### Mean nearest-neighbour distance and density of crystals of space group P1

This table lists the mean nearest-neighbour distance and density of 7 crystals of space group P1, which I calculated with GFN1-xTB in tblite.

```
crystal	mean nearest-neighbour distance (Å)	density (g/cm³)
In5SbAs3P	2.626	5.475
In4SbAsP2	2.610	5.208
SiGe	2.455	3.958
Al2GaInP4	2.413	3.310
Al2Ga3InAs4P2	2.411	4.450
Al5InAs2P4	2.400	3.264
GaB5AsN5	1.541	3.018
```

The density ranges from 3.018 g/cm³ for GaB5AsN5 up to 5.475 g/cm³ for In5SbAs3P. As a rule, the density is higher where the mean nearest-neighbour distance is larger, though not in every case. Compare SiGe with Al2Ga3InAs4P2. With 2.455 Å against 2.411 Å, SiGe has a larger mean nearest-neighbour distance, yet its density of 3.958 g/cm³ is lower than the 4.450 g/cm³ of Al2Ga3InAs4P2. Al2GaInP4 and Al2Ga3InAs4P2 show how far apart the density can be at nearly equal mean nearest-neighbour distance: 2.413 Å and 2.411 Å for the mean nearest-neighbour distance, 3.310 g/cm³ and 4.450 g/cm³ for the density. Averaged over the 3 crystals that contain gallium, the density is 3.593 g/cm³. For the rest it is 4.476 g/cm³.